## Results for crystals of space group P-6m2, elastic constant C12, density, formation energy and mean nearest-neighbour distance

Calculated elastic constant C12, density, formation energy and mean nearest-neighbour distance are given for 12 crystals of space group P-6m2. The calculations were done with PBE in the unnamed code.

| crystal | C12 (GPa) | density (g/cm³) | formation energy (eV/atom) | mean nearest-neighbour distance (Å) |
|---|---|---|---|---|
| Al4P2S3 | 79.52 | 2.58 | -0.482 | 2.406 |
| Al4As2S3 | 55.74 | 3.24 | -0.453 | 2.453 |
| Mg2TeSe | 39.67 | 4.44 | -0.997 | 2.855 |
| Y2ScAlO6 | 120.74 | 4.45 | -3.375 | 2.026 |
| Sc2InCuO4 | 59.66 | 4.97 | -2.402 | 2.039 |
| Al2InCuO4 | 78.51 | 5.49 | -2.078 | 1.960 |
| ZnIn2SiO6 | 176.61 | 5.75 | -1.626 | 1.918 |
| ZnIn2GeO6 | 144.01 | 6.17 | -1.397 | 1.981 |
| ZrTiInN | 69.05 | 6.91 | -1.051 | 2.396 |
| TiWSi2 | 110.09 | 7.97 | -0.278 | 2.594 |
| WMo3N4 | 214.97 | 10.80 | -0.363 | 2.159 |
| PtRu5 | 182.47 | 13.75 | 0.007 | 2.642 |

The elastic constant C12 ranges from 39.67 GPa for Mg2TeSe to 214.97 GPa for WMo3N4. When the crystals are compared, a higher elastic constant C12 is usually matched by a higher density. Y2ScAlO6 is an exception. Its elastic constant C12 is higher than that of ZrTiInN (120.74 GPa against 69.05 GPa). Yet its density, 4.45 g/cm³, is lower than that of ZrTiInN, 6.91 g/cm³. With PBE, volumes usually come out slightly larger than measured, and densities slightly too low. Calculations of this kind do not show whether all of these crystals can be made. Some of them exist only on paper.